The table below gives the maximum gap near the Fermi level and defect formation energy of 8 hydrogen interstitials, calculated with PBE+D3(BJ) in VASP.

```
crystal	crystal structure	defect	max. gap near the Fermi level (eV)	defect formation energy (eV)
BiF5	I4/m	H interstitial, cell of 25 atoms	3.6	-1.90
SbOF	Pnma	H interstitial, cell of 25 atoms	2.0	1.35
ZrNCl	R-3m	H interstitial, cell of 25 atoms	2.0	1.35
Pb2I3Cl	P3m1	H interstitial, cell of 37 atoms	1.8	2.12
CdH2O2	P-3m1	H interstitial, +1% biaxial strain in the (0001) plane, cell of 46 atoms	1.5	0.69
ZrHf2S6	C2/m	H interstitial, cell of 28 atoms	0.8	0.67
GaInSeS	R3m	H interstitial, cell of 29 atoms	0.4	1.32
HfSe2	CdI2 type	H interstitial, cell of 28 atoms	0.2	1.04
```

Within this set of crystals, the maximum gap near the Fermi level cannot be read off from the defect formation energy. The defect formation energy ranges from -1.90 eV for the H interstitial in BiF5 to 2.12 eV for the H interstitial in Pb2I3Cl. The defects considered carry no charge, and their energies assume that atoms are exchanged with the pure elements.